## Comparison of point defects in crystals that contain magnesium by maximum gap near the Fermi level, maximum shift of a host atom and outward shift of the neighbours

The table lists the maximum gap near the Fermi level, maximum shift of a host atom and outward shift of the neighbours of 10 point defects in crystals that contain magnesium, calculated with r2SCAN in VASP.

```
crystal     crystal structure                                               defect  max. gap near the Fermi level (eV)  max. shift of a host atom (Å)  mean outward shift of neighbours (Å)
MgO                 rock salt                         Mg vacancy, cell of 31 atoms                                 5.7                           0.10                                  0.10
MgSe                rock salt                         Mg vacancy, cell of 31 atoms                                 2.4                           0.06                                  0.06
MgZn7O8                    Cm            O vacancy (site 3 of 6), cell of 31 atoms                                 2.1                           0.25                                 -0.13
LiMgAs           half-Heusler                  Li-on-Mg antisite, cell of 48 atoms                                 1.8                           0.08                                  0.02
Mg3Zn2CdO6               P3m1           Mg vacancy (site 2 of 3), cell of 35 atoms                                 1.2                           0.36                                  0.26
MgH2                     Pbcn                          H vacancy, cell of 23 atoms                                 2.0                           0.05                                  0.01
Mg2ZnO3                P2_1/m  O vacancy (next to 5 Mg and 1 Zn), cell of 23 atoms                                 2.6                           0.51                                 -0.02
MgZnO2                    R3m                  Mg-on-Zn antisite, cell of 28 atoms                                 2.5                           0.02                                 -0.02
Mg5ZnO6                  C2/m           Mg vacancy (site 1 of 3), cell of 23 atoms                                 4.4                           0.14                                  0.12
MgSc2S4                spinel                          S vacancy, cell of 27 atoms                                 1.4                           0.48                                 -0.10
```

No crystal in the table exceeds the Mg vacancy in MgO in maximum gap near the Fermi level, at 5.7 eV, and none falls below the Mg vacancy in Mg3Zn2CdO6, at 1.2 eV. Across the table, the maximum shift of a host atom varies without evident dependence on the maximum gap near the Fermi level.